Band gaps across a set of crystals that contain sulfur

For this report, 9 crystals that contain sulfur were studied. Their band gaps, as calculated with PBE in SIESTA, are shown in the table. For the relaxation of the crystal structures, r2SCAN was used, a different method from the one behind these values. The mean atomic mass in the table is not a result of the calculations. It follows directly from the formula of each crystal.

| crystal | mean atomic mass (u) | band gap (eV) |
|---|---|---|
| Sn4TeSeS2 (I-4m2) | 93.19 | 0.000 |
| BaSnS2 (P2_1/c) | 80.04 | 1.700 |
| HfSnS4 (C2/c) | 70.91 | 0.873 |
| W2MoS9 (Cmmm) | 62.68 | 0.000 |
| Ge4TeSeS2 (I-4m2) | 70.15 | 0.000 |
| Nb4CS3 (P3m1) | 59.98 | 0.000 |
| Pb4TeSeS2 (I-4m2) | 137.44 | 0.242 |
| NaLuS2 (R-3m) | 65.52 | 2.188 |
| HfSnS4 (I-4m2) | 70.91 | 0.859 |

The mean band gap is 0.081 eV for the 3 crystals that contain selenium and 0.937 eV for the others. The band gap and the mean atomic mass do not seem to be related in any clear way for these crystals.

It should be kept in mind that these calculations cannot tell whether every one of these crystals can be made. Some of them exist only on paper.